# Calculated minimum direct gap, elastic constant C11, shear modulus and elastic constant C12 of crystals with the zinc-blende structure

The table lists 12 crystals with the zinc-blende structure with their minimum direct gap, elastic constant C11, shear modulus and elastic constant C12. All values were calculated with r2SCAN+D4 in VASP.

```
crystal  minimum direct gap (eV)  C11 (GPa)  shear modulus (GPa)  C12 (GPa)
MgTe                         3.2       49.5                 13.6         33
CdTe                         1.2       53.0                 13.9         37
CdSe                         1.0       64.3                 14.7         48
MgSe                         3.4       64.4                 17.7         45
MgS                          4.2       77.2                 21.1         55
ZnTe                         1.9       70.3                 23.2         41
BeTe                         4.0      103.3                 43.1         40
MgO                          4.4      160.8                 52.0        116
BeSe                         5.1      136.4                 57.2         54
BeS                          6.2      166.9                 70.1         67
AlN                          5.0      313.9                134.6        166
BN                           9.6      828.4                406.4        181
```

The minimum direct gap and the elastic constant C11 tend to rise together. A larger minimum direct gap usually comes with a higher elastic constant C11. Among the departures from this tendency is MgTe. Its minimum direct gap of 3.2 eV exceeds the 1.0 eV of CdSe, whereas its elastic constant C11 (49.5 GPa) is lower than the 64.3 GPa found for CdSe. Of all crystals here, BN has the largest minimum direct gap. Its value is 9.6 eV. The smallest minimum direct gap belongs to CdSe, with 1.0 eV. In the series BeS 6.2 eV, BeSe 5.1 eV, BeTe 4.0 eV, one element moves down its group. The minimum direct gap falls at each step. Split the table in two. The 4 crystals that contain tellurium have a mean minimum direct gap of 2.6 eV. The remaining ones average 4.9 eV.